**Computed distance to the site's neighbours and change in volume per atom of point defects in crystals that contain germanium**

The table lists the distance to the site's neighbours and change in volume per atom of 6 point defects in crystals that contain germanium, which we calculate with PBE in GPAW.

| crystal | crystal structure | defect | mean distance to neighbours (Å) | change in volume (%) |
|---|---|---|---|---|
| Ti4GeC3 | P-43m | Sb-doped, cell of 32 atoms | 2.577 | 1.5 |
| Si5Ge8Sn3 | Pmm2 | Ga-doped, cell of 32 atoms | 2.496 | 0.4 |
| Si3Ge2 | C2/m | 16.7% B | 2.101 | -8.9 |
| Si3GeSn4 | Pmm2 | 8.33% As | 2.660 | 0.8 |
| Ge | P6_3/mmc | 2.78% N, −2% biaxial strain in the (0001) plane | 2.127 | -1.5 |
| SiGe | zinc blende | 12.5% In | 2.565 | 3.8 |

SiGe with 12.5% In has the largest change in volume per atom in the table (3.8 %), and Si3Ge2 with 16.7% B has the smallest change in volume per atom (-8.9 %). The table shows a tendency for the change in volume per atom to increase with the distance to the site's neighbours. A case that does not fit is the comparison of Si3GeSn4 with 8.33% As (distance to the site's neighbours 2.660 Å, change in volume per atom 0.8 %) with SiGe with 12.5% In (distance to the site's neighbours 2.565 Å, change in volume per atom 3.8 %), where the larger distance to the site's neighbours is accompanied by a smaller change in volume per atom.